**The formation energy, mean nearest-neighbour distance and Fermi velocity of crystals of three elements compared**

In the table that follows, each of 9 crystals of three elements is listed with its formation energy, mean nearest-neighbour distance and Fermi velocity, as calculated in the unnamed plane-wave code with PBEsol.

```
crystal  structure  formation energy (eV/atom)  mean nearest-neighbour distance (Å)  mean Fermi velocity (×10⁵ m/s)
InCo2Cu         Cm                       0.225                                 2.48                            2.32
VNiAg         Imm2                       0.143                                 2.55                            3.08
CoNi2Pd       C2/m                       0.059                                 2.48                            2.67
VZnNi         Imm2                      -0.079                                 2.50                            2.29
NbAlMo        P3m1                      -0.158                                 2.71                            4.08
KLaH2        P-3m1                      -0.219                                 2.62                            2.78
NiAuSn2      P-3m1                      -0.280                                 2.62                            7.49
Zn2NiPt       Pmmm                      -0.413                                 2.55                            8.03
Ti2AlIr     P4/mmm                      -0.573                                 2.69                            3.10
```

- The Fermi velocity ranges from 2.29 ×10⁵ m/s for VZnNi up to 8.03 ×10⁵ m/s for Zn2NiPt.
- There is a general tendency for the formation energy to be lower in crystals whose Fermi velocity is higher, even if not every pair follows it.
- VNiAg and VZnNi go against this tendency. VNiAg has the higher Fermi velocity (3.08 ×10⁵ m/s against 2.29 ×10⁵ m/s), yet its formation energy is higher: 0.143 eV/atom against -0.079 eV/atom.